Calculated distance to the site's neighbours, density of states near the Fermi level and change in volume per atom of point defects in crystals that contain zirconium

The distance to the site's neighbours, density of states near the Fermi level and change in volume per atom shown here for 9 point defects in crystals that contain zirconium were not measured but calculated, with SCAN as implemented in VASP.

```
crystal     crystal structure                                           defect  mean distance to neighbours (Å)  DOS within 0.4 eV of the Fermi level (states/eV per atom)  change in volume (%)
Zr2CuSb3                P-4m2                                         16.7% Si                            2.689                                                       0.53                  -1.1
ZrV2                 I4_1/amd  25% Hf, −1.2% biaxial strain in the (001) plane                            3.044                                                       1.81                  -1.5
MgZrCu2C2              P4/mmm                                            25% N                            1.895                                                       0.39                  -1.8
Zr3CN                     R3c                                            25% S                            2.478                                                       0.51                   3.3
ZrHf2TiSi8               C222                                         12.5% Al                            2.779                                                       0.40                   1.9
ZrCo2             cubic Laves                       Sc-doped, cell of 24 atoms                            2.849                                                       1.19                  -0.4
Zr3HfN4                 P-3m1                                         16.7% Ti                            2.209                                                       0.26                  -2.6
ZrSi                     Pnma  25% Al, −1.6% biaxial strain in the (001) plane                            2.725                                                       0.36                   1.8
ZrTi3Nb2N6             P4/mmm                                          16.7% C                            2.158                                                       0.38                   0.7
```

Crystals with a higher density of states near the Fermi level generally also had a larger distance to the site's neighbours. A comparison of Zr2CuSb3 with 16.7% Si and ZrHf2TiSi8 with 12.5% Al gave a contrary result: Zr2CuSb3 with 16.7% Si had a higher density of states near the Fermi level (0.53 states/eV per atom, against 0.40 states/eV per atom for ZrHf2TiSi8 with 12.5% Al), but its distance to the site's neighbours was smaller (2.689 Å, against 2.779 Å). Another exception involved MgZrCu2C2 with 25% N and Zr3HfN4 with 16.7% Ti. Although MgZrCu2C2 with 25% N had the higher density of states near the Fermi level, at 0.39 states/eV per atom against 0.26 states/eV per atom for Zr3HfN4 with 16.7% Ti, its distance to the site's neighbours of 1.895 Å was smaller than the 2.209 Å found for Zr3HfN4 with 16.7% Ti. The highest density of states near the Fermi level in the table was found for ZrV2 with 25% Hf (1.81 states/eV per atom), the lowest for Zr3HfN4 with 16.7% Ti (0.26 states/eV per atom).